## Calculated lattice parameter a, maximum zone-centre phonon frequency without LO shift, minimum optical phonon frequency and formation energy of crystals of space group P2/m that contain selenium

The table lists the lattice parameter a, maximum zone-centre phonon frequency without LO shift, minimum optical phonon frequency and formation energy of 6 crystals of space group P2/m that contain selenium. All values were calculated with SevenNet-l3i5 in SevenNet 0.13.0.

| crystal | a (Å) | max. phonon at Γ, no LO shift (cm⁻¹) | min. optical phonon at Γ (cm⁻¹) | formation energy (eV/atom) |
|---|---|---|---|---|
| Ge6Se5S | 6.915 | 219 | -105.6 | -0.2026 |
| NbMoTe2Se2 | 6.091 | 257 | -104.7 | -0.4748 |
| Sn6Se5S | 7.376 | 176 | -57.8 | -0.4259 |
| TaNbSe5 | 5.284 | 258 | -33.5 | -0.4305 |
| ZrCrAgSe4 | 6.452 | 255 | 19.4 | -0.7559 |
| TaNb3Se8 | 5.938 | 257 | 50.4 | -0.6289 |

The lattice parameter a is largest for Sn6Se5S (7.376 Å). It is smallest for TaNbSe5 (5.284 Å). The maximum zone-centre phonon frequency without LO shift and the lattice parameter a tend to move in opposite directions. A higher maximum zone-centre phonon frequency without LO shift mostly comes with a smaller lattice parameter a. Split the table into two groups. The 3 crystals that contain niobium average 5.771 Å in lattice parameter a. The rest average 6.914 Å. In the phonon table, a negative frequency stands for an imaginary one. An imaginary frequency means that the structure is not stable in this form.